**Crystals that contain hydrogen: shear modulus and volume per atom**

This table gives shear modulus and volume per atom for 19 crystals that contain hydrogen. They were computed in UPET at the PET-OMat-S level.

| crystal | shear modulus (GPa) | volume per atom (Å³) |
|---|---|---|
| ScCrH2 (Pmmm) | 25.93 | 10.1 |
| NaLiGaH2 (I4mm) | 18.23 | 13.0 |
| NaTaH3O (P-1) | 27.94 | 11.7 |
| ScH2 (fluorite) | 47.84 | 9.1 |
| AlH3 (Fd-3m) | 31.84 | 11.7 |
| ZrCoH2 (Cmmm) | 67.78 | 8.8 |
| CrH2 (fluorite) | 26.89 | 5.9 |
| V2GeSnH2 (Pmm2) | 72.91 | 11.7 |
| Ru2PbAs2H2O10 (C2/m) | 35.90 | 12.2 |
| ZrHfH2 (Pmm2) | 20.99 | 12.8 |
| ZrTiH2 (Pmm2) | 22.15 | 11.6 |
| Mg3AsH3 (Pm-3m) | 34.06 | 17.2 |
| Mg3PH3 (Pm-3m) | 37.55 | 16.0 |
| SrTiCuH6 (F-43m) | 22.07 | 11.7 |
| Ca2NiH4 (Cmmm) | 27.34 | 12.6 |
| AlGaH6 (Imma) | 28.62 | 12.2 |
| FeHSe2 (Pnnm) | 68.88 | 14.1 |
| TiCuPbH6 (F-43m) | 22.43 | 11.1 |
| YH3 (ReO3 type) | 15.21 | 19.3 |

The volume per atom and the shear modulus show no clear relation in this table. V2GeSnH2 and ZrTiH2 show that a similar volume per atom need not mean a similar shear modulus. The volumes per atom are 11.7 Å³ and 11.6 Å³, the shear moduli 72.91 GPa and 22.15 GPa.